# The Poisson's ratio, Debye temperature and maximum zone-centre phonon frequency without LO shift of crystals of space group P-3m1

The Poisson's ratio, Debye temperature and maximum zone-centre phonon frequency without LO shift of 8 crystals of space group P-3m1 were computed with PBEsol. Quantum ESPRESSO was used for all runs, and the table shows the results.

\begin{tabular}{lrrr}
\hline
crystal & Poisson's ratio & elastic Debye temperature (K) & max. phonon at Γ, no LO shift (cm⁻¹) \\
\hline
CaMg2N2 & 0.209 & 712 & 494.2 \\
WMoC2 & 0.237 & 678 & 719.2 \\
Al2GaInO6 & 0.300 & 640 & 743.2 \\
AlGaCu2O4 & 0.322 & 539 & 779.2 \\
BaSr2O3 & 0.258 & 381 & 425.1 \\
Pb6SeS5 & 0.267 & 227 & 231.0 \\
CdPb2Se3 & 0.324 & 194 & 153.3 \\
KTlCl2 & 0.326 & 148 & 157.9 \\
\hline
\end{tabular}

- As a tendency, the Debye temperature is higher in crystals whose maximum zone-centre phonon frequency without LO shift is higher.
- An exception to the trend: AlGaCu2O4 has a higher maximum zone-centre phonon frequency without LO shift than CaMg2N2 (779.2 cm⁻¹ against 494.2 cm⁻¹), but a lower Debye temperature (539 K against 712 K).
- The maximum zone-centre phonon frequency without LO shift is highest for AlGaCu2O4 (779.2 cm⁻¹) and lowest for CdPb2Se3 (153.3 cm⁻¹).